Table of mean nearest-neighbour distance and band gap: crystals that contain germanium

For 19 crystals that contain germanium we calculated the mean nearest-neighbour distance and band gap with PBEsol+D3 in SIESTA 5.4.2. The values are set out in the following table.

```
crystal	structure	mean nearest-neighbour distance (Å)	band gap (eV)
Zn4Ge2SnPbAs8	C2	2.4562	0.000
In2Ge2O7	C2/m	1.8403	1.752
Ge2Se6C	C222	2.1999	0.000
CdGeP2	I-42d	2.3851	0.962
SiGeO4	Cmmm	1.8093	2.675
Si4GeSnN8	Pm	1.7666	2.682
Rb2GeSnBr6	P4/mmm	2.9794	0.000
SiGe2SnO8	P-1	1.8518	1.401
SiGe3O8	Immm	1.8345	1.910
Si4GeC5	R3m	1.8997	1.613
MgGeN2	Pna2_1	1.9221	2.706
GeSnTe4	I-4	2.6732	0.000
SiGe3Sn2N8	Pm	1.8484	1.211
Mg6SiGe2	Immm	2.7351	0.233
K2Ag2SiGeO6	C2	1.9513	1.179
Ca3GeO	Pm-3m	2.5158	0.000
Zn2GeSnAs4	I-4	2.4523	0.149
Si2GeN4	P2_1/m	1.7516	3.576
Si2GeO6	C222	1.6385	4.492
```

There is a general tendency for the mean nearest-neighbour distance to be smaller where the band gap is larger. This does not hold for every pair. MgGeN2 has the larger band gap (2.706 eV against 1.752 eV for In2Ge2O7), yet its mean nearest-neighbour distance is larger: 1.9221 Å against 1.8403 Å. The mean nearest-neighbour distance ranges from 1.6385 Å for Si2GeO6 to 2.9794 Å for Rb2GeSnBr6. PBEsol+D3 generally underestimates band gaps relative to measurement. The calculations do not indicate which of these crystals can be made. Some have so far been described only on paper.